Here we summarize PBEsol calculations in FLEUR of the densities of states near the Fermi level for 15 crystals that contain nitrogen. Structure relaxation had been done separately, with r2SCAN. Note that the mean atomic mass comes from the formula alone, not from the calculations.

| crystal | mean atomic mass (u) | DOS within 0.2 eV of the Fermi level (states/eV per atom) |
|---|---|---|
| RuWN (P4/nmm) | 99.6 | 0.71 |
| CrN (P6_3/mmc) | 33.0 | 0.69 |
| ZrRu3N4 (C2/m) | 56.3 | 0.57 |
| W2MoN3 (P-6m2) | 84.3 | 0.55 |
| WMoN2 (P-6m2) | 77.0 | 0.53 |
| Hf2VCN2 (P3m1) | 74.7 | 0.38 |
| ZrW2MoN4 (P3m1) | 76.4 | 0.37 |
| Zr2HfNb2N5 (R3m) | 61.7 | 0.37 |
| Hf3N2 (R-3m) | 112.7 | 0.32 |
| AlW2N3 (P-6m2) | 72.8 | 0.28 |
| HfN (NiAs type) | 96.2 | 0.26 |
| NbVN2 (Pmm2) | 43.0 | 0.14 |
| YIn3N4 (Pm-3m) | 61.2 | 0.11 |
| TaNb2N3 (P-6m2) | 68.1 | 0.10 |
| AgSnN (P6_3mc) | 80.2 | 0.05 |

In this table, RuWN has the highest density of states near the Fermi level, at 0.71 states/eV per atom, and AgSnN the lowest, at 0.05 states/eV per atom. Sorting the crystals by density of states near the Fermi level does not put them in any recognizable order of mean atomic mass. Taking only the 3 crystals that contain niobium, the mean density of states near the Fermi level is 0.20 states/eV per atom. The remaining crystals average 0.40 states/eV per atom.